## Table of density, effective hole mass and volume per atom for crystals of space group R3c

Using VASP with r2SCAN, I obtained density, effective hole mass and volume per atom for 11 crystals of space group R3c. These are listed in the table.

```
crystal	density (g/cm³)	hole mass (mₑ)	volume per atom (Å³)
AlInO3	6.2	2.7	10.18
MnGeO3	5.9	2.7	9.91
YGaO3	6.1	2.3	11.26
LiBiO3	7.5	2.0	11.68
ZnSiO3	5.6	2.0	8.40
Na3AsSe3	3.6	1.3	25.03
Ag3AsO3	7.5	1.1	14.19
CsPbF3	6.0	0.6	22.03
AlGaS3	3.6	0.6	17.66
LiTaSe3	6.4	0.6	22.10
Ag3AsS3	5.4	0.5	21.67
```

- Among the entries, 6 crystals contain oxygen. Their mean effective hole mass comes to 2.1 mₑ, while the remaining crystals give 0.7 mₑ.
- As a rule, the effective hole mass is smaller where the volume per atom is larger, though not in every case.
- An exception is Na3AsSe3: its volume per atom (25.03 Å³) is larger than that of AlGaS3 (17.66 Å³), yet its effective hole mass (1.3 mₑ) is larger than that of AlGaS3 (0.6 mₑ).